**Calculated lattice parameter a, density of states near the Fermi level and Fermi velocity of crystals with the half-Heusler structure**

Below are the lattice parameter a, density of states near the Fermi level and Fermi velocity for 9 crystals with the half-Heusler structure. I obtained every value from TM calculations run in VASP.

| crystal | a (Å) | DOS within 0.2 eV of the Fermi level (states/eV per atom) | mean Fermi velocity (×10⁵ m/s) |
|---|---|---|---|
| PtRhSi | 5.6069 | 0.324 | 9.0 |
| PtSiGe | 5.8300 | 0.403 | 8.7 |
| InNiBi | 6.3301 | 0.411 | 7.5 |
| InNiSb | 6.1627 | 0.356 | 7.2 |
| MgAgSb | 6.4599 | 0.162 | 7.0 |
| MgAuSb | 6.4327 | 0.173 | 6.6 |
| CoPtSi | 5.4482 | 0.461 | 6.2 |
| PdPtSi | 5.6667 | 0.469 | 6.2 |
| LiMgSb | 6.2686 | 0.188 | 5.8 |

The lattice parameter a ranges from 5.4482 Å for CoPtSi to 6.4599 Å for MgAgSb. On the whole, a lower density of states near the Fermi level is mostly found in the crystals whose lattice parameter a is larger. The trend does not hold for InNiBi and PtRhSi. Although the lattice parameter a of InNiBi is larger (6.3301 Å compared with 5.6069 Å), its density of states near the Fermi level of 0.411 states/eV per atom is higher than the 0.324 states/eV per atom of PtRhSi. The mean lattice parameter a differs between the two groups, at 5.6380 Å for the 4 crystals that contain silicon and 6.3308 Å for all others.